**Calculated substitution energy, distance to the site's neighbours and change in volume per atom for point defects in crystals that contain oxygen**

The table below gives the substitution energy, distance to the site's neighbours and change in volume per atom of 13 point defects in crystals that contain oxygen, calculated with PBEsol in the unnamed plane-wave code.

```
crystal    crystal structure                                                            defect  substitution energy (eV)  mean distance to neighbours (Å)  change in volume (%)
BiVO4               I4_1/amd                                         P-doped, cell of 36 atoms                     5.853                             2.19                   4.3
Lu3GaO6                  R-3                                        Pb-doped, cell of 40 atoms                     4.446                             2.27                   3.8
Sr2TaGaO6               I4/m                                         F-doped, cell of 30 atoms                     1.557                             2.16                   1.0
In2Si2O7                C2/m                                         B-doped, cell of 44 atoms                     3.989                             1.48                  −1.4
GeO2                P4_2/mnm                                        Au-doped, cell of 24 atoms                     6.524                             2.02                   4.6
Sr3V2O8                 R-3m                                         S-doped, cell of 52 atoms                     3.102                             2.14                   2.7
Ba2LaRuO6                P-1                                        Mn-doped, cell of 40 atoms                    −1.518                             1.92                  −1.1
NiO                     R-3m                                        Mn-doped, cell of 28 atoms                    −1.424                             2.09                   1.0
SrHfO3                  Pnma                                        Sc-doped, cell of 40 atoms                     2.855                             2.09                  −0.1
Ca2SnO4                 Pbam                                         C-doped, cell of 56 atoms                     8.934                             2.10                   1.0
PbO2                    Pa-3                                        Cl-doped, cell of 24 atoms                     0.793                             2.61                   4.9
MgZn3O4                 P3m1                                         N-doped, cell of 32 atoms                     4.732                             1.96                   0.1
CsO2                  I4/mmm  S-doped, −2% biaxial strain in the (001) plane, cell of 24 atoms                    −0.312                             1.55                   2.3
```

On the whole, the change in volume per atom and the distance to the site's neighbours rise together: a larger change in volume per atom mostly goes with a larger distance to the site's neighbours. Compare Au-doped GeO2 with F-doped Sr2TaGaO6: the change in volume per atom is 4.6 % for Au-doped GeO2 and 1.0 % for F-doped Sr2TaGaO6, so Au-doped GeO2 has the larger change in volume per atom. Its distance to the site's neighbours, however, is smaller, 2.02 Å against 2.16 Å. At 4.9 %, the change in volume per atom of Cl-doped PbO2 is the largest in the set. At the other end is B-doped In2Si2O7, with −1.4 %.